**Crystals of space group P2_1: volume per atom, bulk modulus, maximum zone-centre phonon frequency without LO shift and Poisson's ratio**

The table below lists the volume per atom, bulk modulus, maximum zone-centre phonon frequency without LO shift and Poisson's ratio of 11 crystals of space group P2_1, all calculated with PET-OMat-S in UPET 0.3.1.

\begin{tabular}{lrrrr}
\hline
crystal & volume per atom (Å³) & bulk modulus (GPa) & max. phonon at Γ, no LO shift (cm⁻¹) & Poisson's ratio \\
\hline
Pd2Sb2PCl & 21.1 & 74.9 & 295 & 0.3787 \\
Pd2Sb2PBr & 21.7 & 81.3 & 283 & 0.3653 \\
Pd2Sb2PI & 22.8 & 78.2 & 264 & 0.3562 \\
MgAlPt2 & 15.5 & 144.4 & 341 & 0.3527 \\
CoIrSi2 & 12.3 & 233.7 & 412 & 0.3470 \\
PdRuSi2 & 13.5 & 196.4 & 376 & 0.3319 \\
FePdSiGe & 13.4 & 124.2 & 382 & 0.3074 \\
Al2CoNi & 12.2 & 153.6 & 395 & 0.3005 \\
FeNiSi2 & 11.0 & 206.4 & 446 & 0.2740 \\
GaFe2P & 11.8 & 153.2 & 429 & 0.2656 \\
CrWO6 & 13.5 & 80.5 & 1022 & 0.2361 \\
\hline
\end{tabular}

On the whole, the bulk modulus runs against the volume per atom: where the volume per atom is larger, the bulk modulus tends to be lower. CoIrSi2 and GaFe2P break the pattern: CoIrSi2 has the larger volume per atom of the two (12.3 Å³ versus 11.8 Å³), and still its bulk modulus (233.7 GPa) is higher than that of GaFe2P (153.2 GPa). CoIrSi2 shows the highest bulk modulus in this set, 233.7 GPa, and Pd2Sb2PCl the lowest, 74.9 GPa.